### Band gap, ionisation energy, electron affinity and surface energy: films with (110) faces

Here are 9 films with (110) faces. The band gap, ionisation energy, electron affinity and surface energy in each row come from r2SCAN+rVV10 calculations run in the unnamed plane-wave code.

```
crystal        crystal structure    film  band gap (eV)  ionisation energy (eV)  electron affinity (eV)  surface energy (J/m²)
Cs2SiF6(110)               Fm-3m  12.5 Å           7.46                     8.2                     0.8                   0.26
YPO4(110)               I4_1/amd   9.7 Å           5.38                     7.7                     2.3                   1.24
CaF2(110)               fluorite  20.7 Å           6.49                     7.1                     0.6                   0.85
Y2Si2O7(110)                C2/m  16.1 Å           4.80                     6.6                     1.8                   1.28
BP(110)              zinc blende   6.4 Å           0.86                     6.0                     5.1                   2.29
MgZnTe2(110)               I-42d  15.5 Å           2.56                     5.8                     3.2                   0.45
Mn2As2O7(110)               C2/m  15.7 Å           1.30                     5.5                     4.2                   0.66
PbS(110)               rock salt  14.6 Å           0.27                     4.4                     4.1                   0.61
ScN(110)             zinc blende   6.8 Å           1.82                     3.8                     2.0                   1.88
```

The ionisation energy ranges from 3.8 eV for ScN(110) up to 8.2 eV for Cs2SiF6(110). Crystals with a higher ionisation energy mostly have a larger band gap too. BP(110) and ScN(110) go against this. BP(110) has the higher ionisation energy, 6.0 eV to 3.8 eV, while its band gap of 0.86 eV is smaller than the 1.82 eV of ScN(110).